Calculated formation energy and elastic constant C44 of crystals of space group Im-3m

Calculations with PET-OMat-S in UPET 0.3.1 give the formation energy and elastic constant C44 for the 13 crystals of space group Im-3m in the table below.

```
crystal    formation energy (eV/atom)  C44 (GPa)
TiAl3Co4                        -0.58      112.7
TaAg4W3                          1.03      119.0
Ti3Mo5                          -0.07        3.1
Fe4Co3Ni                        -0.02      117.3
Al4Co3Rh                        -0.70      128.9
In7Mo                            0.31       14.8
Ag4Pt                            0.38       46.2
NbAu7                            0.13       32.1
Zr4Pt7Ge6                       -0.72       25.6
Mg7Pd3                          -0.42       17.3
LiMg4B3N6                       -0.81       37.8
La3ScAg4                        -0.22       22.2
Sc4Al3Ru                        -0.50       97.7
```

Knowing the elastic constant C44 of a crystal in this table tells us little about its formation energy. The formation energy is highest for TaAg4W3, at 1.03 eV/atom, and lowest for LiMg4B3N6, at -0.81 eV/atom.